# A table of density and mean nearest-neighbour distance for crystals that contain niobium

The 14 crystals that contain niobium in the table were treated with PET-MAD-S 1.6 in UPET, and their density and mean nearest-neighbour distance are given as calculated. The column of mean atomic mass is fixed by the composition and does not depend on the calculations.

| crystal | structure | mean atomic mass (u) | density (g/cm³) | mean nearest-neighbour distance (Å) |
|---|---|---|---|---|
| NbIr6Mo | P-6m2 | 167.77 | 19.0 | 2.7234 |
| Ta5Nb | Pmmm | 166.28 | 15.0 | 2.7596 |
| Nb3W2 | Fmmm | 129.28 | 12.4 | 2.7583 |
| Nb2Pd3Se8 | Pbam | 87.45 | 6.1 | 2.4790 |
| TiNbRu2 | P4/mmm | 85.73 | 9.3 | 2.7125 |
| Hf3NbC2N2 | Cm | 85.05 | 11.9 | 2.2483 |
| NbV5Sn2 | P-4m2 | 73.13 | 7.8 | 2.5408 |
| Ba4Nb2O9 | P6_3/m | 58.61 | 5.5 | 2.1555 |
| NbRuN2 | P-3m1 | 55.50 | 8.6 | 2.1162 |
| Zr2NbSiN2 | Cm | 55.24 | 6.0 | 2.1301 |
| Zr2NbVSi4 | Pmmm | 54.83 | 5.6 | 2.5995 |
| ZrNb3N4 | Pm-3m | 53.25 | 7.9 | 2.2334 |
| TiNb2N3 | P-3m1 | 45.95 | 7.4 | 2.1646 |
| NbAlB4 | Pmmm | 27.19 | 5.1 | 1.9623 |

No crystal in the table exceeds Ta5Nb in mean nearest-neighbour distance, at 2.7596 Å, and none falls below NbAlB4, at 1.9623 Å. Ordered by mean atomic mass, the crystals fall roughly into the same order of mean nearest-neighbour distance. One departure from this trend concerns Hf3NbC2N2 and Zr2NbVSi4. Although the mean atomic mass of Hf3NbC2N2 is higher (85.05 u versus 54.83 u), its mean nearest-neighbour distance is smaller (2.2483 Å versus 2.5995 Å).